This table brings together 13 films with (010) faces that contain germanium and reports their density of states near the Fermi level, work function and surface energy, which we compute with PBE in VASP.

```
crystal        crystal structure    film  DOS within 0.2 eV of the Fermi level (states/eV per atom)  work function (eV)  surface energy (J/m²)
MoGeO4(010)                 Cmmm   6.7 Å                                                        0.4                5.31                   0.73
PtIrGe2(010)              Pmc2_1  12.6 Å                                                        0.2                4.74                   1.60
NiPdSiGe(010)             Pmn2_1  11.5 Å                                                        0.5                4.71                   1.28
Pt2SiGe(010)              P2_1/m   7.3 Å                                                        0.4                4.69                   1.21
NiPdGe(010)                 Amm2  11.1 Å                                                        0.4                4.64                   1.50
NiPdGe2(010)              P2_1/m   3.6 Å                                                        0.6                4.60                   0.97
PdPtSiGe(010)             P2_1/m   5.4 Å                                                        0.5                4.58                   1.19
MoGe2(010)                  Pnma   6.9 Å                                                        0.5                4.50                   1.71
VMoGe4(010)               P2_1/m   6.9 Å                                                        0.8                4.49                   1.59
MoSiGe(010)                 Cmmm  12.1 Å                                                        0.4                4.36                   1.62
WSiGe(010)                  Cmcm  12.1 Å                                                        0.5                4.29                   1.81
RbRu2Ge2(010)               Fddd   5.3 Å                                                        1.0                3.02                   0.99
ScGe(010)                   Cmcm  10.1 Å                                                        0.6                2.84                   1.00
```

ScGe(010) has the smallest work function of the set and MoGeO4(010) the largest, with 2.84 eV and 5.31 eV. Crystals with a higher density of states near the Fermi level tend to have a smaller work function. NiPdSiGe(010) and MoSiGe(010) run against this trend: NiPdSiGe(010) has the higher density of states near the Fermi level (0.5 states/eV per atom against 0.4 states/eV per atom), yet its work function is larger, 4.71 eV against 4.36 eV.